## Calculated electron affinity, ionisation energy and minimum direct gap: films that contain arsenic

Here 9 films that contain arsenic are listed with electron affinity, ionisation energy and minimum direct gap. These values were calculated in VASP with r2SCAN. Before these calculations, all structures were relaxed with LDA.

| crystal | crystal structure | film | electron affinity (eV) | ionisation energy (eV) | minimum direct gap (eV) |
|---|---|---|---|---|---|
| SrAgAs(11-20) | P6_3/mmc | 6.7 Å | 3.893 | 4.1 | 0.2 |
| CuAsS(100) | Pnma | 5.6 Å | 4.134 | 4.6 | 0.6 |
| GaIn2AsP2(010) | Imm2 | 6.1 Å | 4.397 | 5.0 | 1.2 |
| PdAs2(001) | Pa-3 | 6.0 Å | 4.822 | 5.1 | 0.4 |
| GaAs(10-10) | – | 10 Å, As at the surface | 3.770 | 5.1 | 1.5 |
| In3As2P(010) | Imm2 | 19.0 Å | 4.108 | 5.1 | 1.0 |
| AlGaSbAs(11-20) | P3m1 | 8.3 Å | 3.945 | 5.2 | 1.6 |
| AlGa4As5(010) | Cm | 4.0 Å | 3.640 | 5.5 | 2.0 |
| Al2AsP(11-20) | P3m1 | 3.9 Å | 3.651 | 6.1 | 2.6 |

The ionisation energy is highest for Al2AsP(11-20) (6.1 eV). It is lowest for SrAgAs(11-20) (4.1 eV). A larger minimum direct gap mostly goes with a higher ionisation energy. This is a tendency, not a strict rule. Compare GaIn2AsP2(010) with PdAs2(001). The minimum direct gap of GaIn2AsP2(010) is larger: 1.2 eV against 0.4 eV. The ionisation energy of GaIn2AsP2(010) is lower: 5.0 eV against 5.1 eV. Split the table by whether the crystals contain aluminium. The 3 that do have a mean ionisation energy of 5.6 eV. The others have a mean of 4.8 eV.